**Table of surface energy and mean nearest-neighbour distance for films that contain nitrogen**

This table summarises the surface energy and mean nearest-neighbour distance of 10 films that contain nitrogen. Each value comes from an RPBE calculation run in SIESTA 5.4.2.

| crystal | crystal structure | film | surface energy (J/m²) | mean nearest-neighbour distance (Å) |
|---|---|---|---|---|
| LuN(001) | rock salt | 11.9 Å | 1.12 | 2.35 |
| AlN(110) | zinc blende | 9.3 Å | 2.27 | 1.87 |
| Ti2N(001) | rutile | 6.1 Å | 2.55 | 2.00 |
| Ti7C2N5(100) | C2/m | 9.4 Å | 1.86 | 2.04 |
| ZrN(001) | rock salt | 6.9 Å | 1.30 | 2.25 |
| CsLaNF(11-20) | R3m | 3.9 Å | 0.36 | 2.46 |
| Al2PN(11-20) | R3m | 5.2 Å | 0.75 | 2.00 |
| InN(001) | rock salt | 9.4 Å | 0.70 | 2.36 |
| VN(10-10) | NiAs type | 9.5 Å | 1.96 | 2.04 |
| TiMoN2(11-20) | P-6m2 | 5.2 Å | 1.33 | 1.99 |

On the whole, the mean nearest-neighbour distance tends to fall as the surface energy rises. Ti7C2N5(100) and Al2PN(11-20) go against this tendency. Ti7C2N5(100) has the higher surface energy (1.86 J/m² against 0.75 J/m²), yet its mean nearest-neighbour distance is larger (2.04 Å against 2.00 Å). VN(10-10) and TiMoN2(11-20) provide a further counter-example. The surface energy is higher for VN(10-10) than for TiMoN2(11-20), at 1.96 J/m² and 1.33 J/m² respectively, whereas the mean nearest-neighbour distance of VN(10-10) (2.04 Å) is larger than that of TiMoN2(11-20) (1.99 Å). In terms of mean nearest-neighbour distance, the extremes are CsLaNF(11-20) (2.46 Å) and AlN(110) (1.87 Å).